We ran MACE-MPA-0 calculations in MACE 0.3.16 on 11 crystals of space group P4/mmm, and what you see in the table are the resulting volume per atom, elastic constant C11 and elastic constant C33.

| crystal | volume per atom (Å³) | C11 (GPa) | C33 (GPa) |
|---|---|---|---|
| GdPtSn2 | 22.622 | 111.83 | 107 |
| Mn5CdS | 13.887 | 119.33 | 159 |
| HfTiZnPd | 16.999 | 129.74 | 131 |
| AlCu2Ir | 13.002 | 133.44 | 270 |
| MgCdO2 | 11.994 | 233.14 | 204 |
| Mn6InAuC2 | 12.612 | 236.37 | 235 |
| HfTiGe2O6 | 12.947 | 240.77 | 294 |
| Zn2Fe3Ni5 | 11.781 | 258.30 | 236 |
| TiRuPb2O6 | 12.682 | 263.94 | 267 |
| GaCo4Ni3 | 11.274 | 276.01 | 228 |
| Fe4Co4CN | 10.439 | 370.58 | 329 |

Among these crystals, GdPtSn2 has the largest volume per atom, 22.622 Å³, while Fe4Co4CN has the smallest, 10.439 Å³. If you sort by volume per atom, the elastic constant C11 mostly goes down, so a larger volume per atom tends to come with a lower elastic constant C11. Not every crystal fits, though. HfTiGe2O6 has a volume per atom of 12.947 Å³ against 11.994 Å³ for MgCdO2, but its elastic constant C11, at 240.77 GPa, is higher than the 233.14 GPa of MgCdO2. If you look at AlCu2Ir and HfTiGe2O6, the volume per atom is close, 13.002 Å³ versus 12.947 Å³, but the elastic constant C11 is 133.44 GPa versus 240.77 GPa, which is a clear difference.